Below are the calculated maximum zone-centre phonon frequency without LO shift, minimum optical phonon frequency and mean nearest-neighbour distance of 13 crystals that contain chlorine. All values were obtained with PET-OMat-S in UPET.

| crystal | structure | max. phonon at Γ, no LO shift (cm⁻¹) | min. optical phonon at Γ (cm⁻¹) | mean nearest-neighbour distance (Å) |
|---|---|---|---|---|
| CsRbSn2Cl6 | P4/mmm | 224.1 | -35 | 3.0326 |
| NaZnHCl2 | Pmmm | 1471.0 | -45 | 2.3381 |
| Au3BrCl2 | Immm | 155.9 | -178 | 2.6484 |
| SnClF | P4/nmm | 275.4 | -72 | 2.6921 |
| Rb4AgCl5 | Immm | 166.5 | -78 | 3.1269 |
| Ca2SnPCl3 | P4/mmm | 233.8 | -37 | 2.8217 |
| K4AgCl5 | Immm | 180.5 | -66 | 3.0301 |
| Y2Mn2N3Cl3 | P-6m2 | 568.4 | 36 | 2.2645 |
| LuTaP2Cl2 | R-3m | 347.3 | -93 | 2.5869 |
| LiAgCl2 | P3m1 | 316.0 | 42 | 2.4414 |
| KMoAsCl2 | P-6m2 | 275.4 | 75 | 2.5958 |
| Sr2Zr2Bi3Cl3 | Amm2 | 253.1 | -59 | 2.8760 |
| Co4AsC2Cl | P-6m2 | 530.4 | -43 | 2.1115 |

In most cases, a larger mean nearest-neighbour distance goes with a lower maximum zone-centre phonon frequency without LO shift. The tendency does not hold for CsRbSn2Cl6 and Au3BrCl2. Although CsRbSn2Cl6 has the larger mean nearest-neighbour distance, 3.0326 Å compared with 2.6484 Å, its maximum zone-centre phonon frequency without LO shift of 224.1 cm⁻¹ is higher than the 155.9 cm⁻¹ of Au3BrCl2. Rb4AgCl5 shows the largest mean nearest-neighbour distance, 3.1269 Å, while Co4AsC2Cl shows the smallest mean nearest-neighbour distance, 2.1115 Å.

Phonon frequencies listed with a negative sign are imaginary. A structure that has such a mode is not stable in the form considered here.